Crystals of space group I4/m: degree of spin polarisation near the Fermi level, net spin moment per atom and density of states near the Fermi level

For 6 crystals of space group I4/m, the degree of spin polarisation near the Fermi level, net spin moment per atom and density of states near the Fermi level were calculated with r2SCAN, using GPAW, and the results are collected in the following table.

```
crystal    degree of spin polarisation (%)  net moment per atom (μB)  DOS within 0.2 eV of the Fermi level (states/eV per atom)
Ag4Mo                                  5.1                       0.6                                                       0.44
Ti4CrN5                                9.4                       0.2                                                       0.44
Hf4CrN5                               19.7                       0.3                                                       0.32
Sr2RuPbO6                             48.8                       0.2                                                       0.19
Sr2HfRuO6                            100.0                       0.2                                                       0.28
Sr2ZrRuO6                            100.0                       0.2                                                       0.28
```

Averaged over the 3 crystals that contain oxygen, the degree of spin polarisation near the Fermi level is 82.9 %. For the remaining crystals the mean is 11.4 %. In general, a higher degree of spin polarisation near the Fermi level goes together with a lower density of states near the Fermi level. An exception is Sr2HfRuO6. Its degree of spin polarisation near the Fermi level of 100.0 % exceeds the 48.8 % of Sr2RuPbO6, but its density of states near the Fermi level, 0.28 states/eV per atom, is higher than that of Sr2RuPbO6, 0.19 states/eV per atom.